Computed band gaps for crystals that contain zinc

We ran PBEsol in Quantum ESPRESSO on 13 crystals that contain zinc. What came out is the band gaps you see in the table. We didn't relax the structures in this step. They'd been relaxed with PBE before. Everything is calculated except the mean atomic mass. That one you read off the formula.

<table>
<tr><th>crystal</th><th>structure</th><th>mean atomic mass (u)</th><th>band gap (eV)</th></tr>
<tr><td>ZnCd2Te3</td><td>P6_3mc</td><td>112.17</td><td>0.5</td></tr>
<tr><td>Zn2Ag3</td><td>R-3m</td><td>90.87</td><td>0.0</td></tr>
<tr><td>ZnInNiSb</td><td>P3m1</td><td>90.16</td><td>0.0</td></tr>
<tr><td>ZnGeAs2</td><td>R3m</td><td>71.96</td><td>0.0</td></tr>
<tr><td>La2ZnNiS6</td><td>R-3</td><td>59.43</td><td>0.0</td></tr>
<tr><td>MgZn2TeS2</td><td>Imm2</td><td>57.80</td><td>0.9</td></tr>
<tr><td>MgZn4CdSe2S4</td><td>C222</td><td>57.03</td><td>1.5</td></tr>
<tr><td>ZnCuO2</td><td>P-6m2</td><td>40.23</td><td>0.0</td></tr>
<tr><td>Mg2Zn3CdO6</td><td>P3m1</td><td>37.76</td><td>1.1</td></tr>
<tr><td>MgZn3O4</td><td>Cm</td><td>35.56</td><td>1.2</td></tr>
<tr><td>MgZn2O3</td><td>Cm</td><td>33.84</td><td>1.3</td></tr>
<tr><td>Mg3Zn3N4</td><td>P2/m</td><td>32.51</td><td>0.9</td></tr>
<tr><td>ZnBeO2</td><td>P3m1</td><td>26.60</td><td>2.1</td></tr>
</table>

Split the table. The 6 crystals that contain magnesium have a mean band gap of 1.1 eV. The others have 0.4 eV. Now compare the mean atomic mass with the band gap. A higher mean atomic mass mostly comes with a smaller band gap. The trend isn't perfect. Compare MgZn4CdSe2S4 with Mg3Zn3N4. Mean atomic mass: 57.03 u and 32.51 u. Band gap: 1.5 eV and 0.9 eV. So MgZn4CdSe2S4 has the higher mean atomic mass, but its band gap is larger.

Keep this in mind: some of these crystals exist only on paper. Calculations of this kind do not show which ones can be made.